For this entry we calculated the density of states near the Fermi level, distance to the site's neighbours and change in volume per atom of 10 point defects in crystals that contain titanium, using PBEsol as implemented in VASP.

```
crystal      crystal structure                      defect  DOS within 0.4 eV of the Fermi level (states/eV per atom)  mean distance to neighbours (Å)  change in volume (%)
Ti6C5N                   P-3m1                    4.17% Hf                                                       0.21                             2.21                   1.1
Zr5TiN6                   Pmmm  Nb-doped, cell of 24 atoms                                                       0.36                             2.23                  -1.1
ScTiC2                    R-3m                    14.3% Hf                                                       0.38                             2.26                  -0.1
TiMo3C2N2                P-3m1  Ge-doped, cell of 32 atoms                                                       0.36                             2.35                   3.6
TiSi2                     Fddd  Zr-doped, cell of 36 atoms                                                       0.36                             2.72                   1.6
TiSi                      Cmmm                      25% Nb                                                       0.59                             2.75                   2.5
TiCo2              cubic Laves                      25% Sc                                                       1.34                             2.79                   2.3
Ti2Al2RhRu3             P4/mmm  Au-doped, cell of 32 atoms                                                       0.47                             2.86                   1.0
Ti                         hcp                    2.78% Hf                                                       1.20                             2.91                   0.8
Ti7Nb3Si6                P-62m  Sc-doped, cell of 32 atoms                                                       0.79                             3.03                   1.0
```

On the whole, the distance to the site's neighbours goes up as the density of states near the Fermi level goes up. Expect some exceptions. Take ScTiC2 with 14.3% Hf (density of states near the Fermi level 0.38 states/eV per atom, distance to the site's neighbours 2.26 Å) and Zr-doped TiSi2 (density of states near the Fermi level 0.36 states/eV per atom, distance to the site's neighbours 2.72 Å). The first has the higher density of states near the Fermi level, but its distance to the site's neighbours is smaller, which goes against the trend. If we take only the 3 crystals that contain nitrogen, the density of states near the Fermi level averages 0.31 states/eV per atom. Over the remaining crystals it averages 0.73 states/eV per atom.